Calculations with PBEsol in Quantum ESPRESSO gave the maximum zone-centre phonon frequency without LO shift and density listed here for 15 crystals that contain arsenic. Unlike the other columns, the mean atomic mass was fixed by the formula alone.

```
crystal,structure,"max. phonon at Γ, no LO shift (cm⁻¹)",mean atomic mass (u),density (g/cm³)
Li6AsClO5,F-43m,812.8,17.85,2.6
Ca2MgAsN,P4/mmm,546.0,38.68,3.4
MgSiAsP,I2_12_12_1,465.1,39.57,3.0
B3SbAsP,Imm2,722.3,43.35,5.1
AlGaAsP,R3m,420.9,50.65,3.9
InBAsN,R3m,946.3,53.64,6.0
CaMgAsBr,Pmm2,337.2,54.80,2.9
Al2InAs2P,I-4m2,397.8,58.27,4.1
In4AsN3,P-43m,465.0,72.03,6.6
Ga4SbAs2P,Pmm2,349.9,72.68,5.2
Ga4SbAs2P,R3m,352.1,72.68,5.2
SrZn2As2,P-3m1,200.1,73.64,5.6
Ga2SbAs2P,Cm,348.2,73.67,5.2
NbAs,WC type,266.6,83.91,8.1
Al2BiAs,R3m,342.8,84.47,5.2
```

The maximum zone-centre phonon frequency without LO shift ranged from 200.1 cm⁻¹ for SrZn2As2 to 946.3 cm⁻¹ for InBAsN. As a tendency, crystals with a higher mean atomic mass showed a lower maximum zone-centre phonon frequency without LO shift.

One exception was Ga4SbAs2P (R3m): its mean atomic mass was higher than that of CaMgAsBr (72.68 u against 54.80 u), yet its maximum zone-centre phonon frequency without LO shift was higher (352.1 cm⁻¹ against 337.2 cm⁻¹). Across the table, the 3 crystals that contain nitrogen had a mean maximum zone-centre phonon frequency without LO shift of 652.4 cm⁻¹, and the others one of 418.0 cm⁻¹.